For 12 crystals of three elements, the following table gives the formation energy, elastic constant C11 and Poisson's ratio. All values were calculated with WC, using SIESTA 5.4.2.

```
crystal,formation energy (eV/atom),C11 (GPa),Poisson's ratio
Sn2SeS3 (R-3m),-0.49,70,0.235
BaAgBi (P6_3/mmc),-0.71,101,0.241
Pb3Te2S (P-3m1),-0.47,88,0.262
Ga2SbAs (P3m1),-0.19,105,0.263
Sn2SeO3 (R-3m),-1.24,128,0.263
CsLi3S2 (P-3m1),-1.07,17,0.285
AlGaBi2 (P3m1),0.09,75,0.286
ScAlO3 (R-3),-3.41,367,0.292
ZnPbS2 (R-3m),-0.66,115,0.329
Al2NiAg (R-3m),-0.24,194,0.333
HfVF6 (Fm-3m),-3.51,233,0.344
InAgS2 (R-3m),-0.45,133,0.371
```

The highest elastic constant C11 in the table belongs to ScAlO3, at 367 GPa, and the lowest to CsLi3S2, at 17 GPa. There is a tendency for elastic constant C11 and Poisson's ratio to go together: a higher elastic constant C11 generally comes with a higher Poisson's ratio.

The tendency has exceptions. One is BaAgBi, which has a higher elastic constant C11 than CsLi3S2 (101 GPa against 17 GPa) but a Poisson's ratio of 0.241, lower than the 0.285 of CsLi3S2. Likewise, ScAlO3 and InAgS2 do not follow the pattern. The elastic constant C11 of ScAlO3 is higher than that of InAgS2 (367 GPa and 133 GPa respectively), whereas its Poisson's ratio is lower (0.292 against 0.371).